## Band gap and ionisation energy across films with (11-20) faces

This entry collects the band gap and ionisation energy of 10 films with (11-20) faces. All values come from revTPSS calculations run in VASP 6.6.1. The geometries are taken from an earlier relaxation carried out with r2SCAN.

| crystal | crystal structure | film | band gap (eV) | ionisation energy (eV) |
|---|---|---|---|---|
| MgScGaO4(11-20) | R3m | 4.9 Å | 3.18 | 5.49 |
| AlP(11-20) | wurtzite | 3.9 Å | 2.35 | 6.03 |
| AgHF2(11-20) | R-3m | 7.4 Å | 2.02 | 5.93 |
| CdSe(11-20) | wurtzite | 6.4 Å | 1.96 | 5.88 |
| InSb(11-20) | wurtzite | 4.6 Å | 1.45 | 5.06 |
| MgHgTe2(11-20) | R3m | 6.9 Å | 1.44 | 5.30 |
| Al5SbAs3P(11-20) | R3m | 8.1 Å | 1.00 | 5.23 |
| SnPb2Se3(11-20) | P-3m1 | 8.6 Å | 0.89 | 4.38 |
| LiBC(11-20) | P6_3/mmc | 5.5 Å | 0.89 | 4.10 |
| AlGa2In2Sb5(11-20) | R3m | 9.0 Å | 0.76 | 4.66 |

Crystals with a larger band gap tend to have a higher ionisation energy as well, though the trend is not strict. Among the crystals that break the pattern are MgScGaO4(11-20) and AgHF2(11-20), where a larger band gap for MgScGaO4(11-20) (3.18 eV against 2.02 eV) goes with a lower ionisation energy (5.49 eV against 5.93 eV).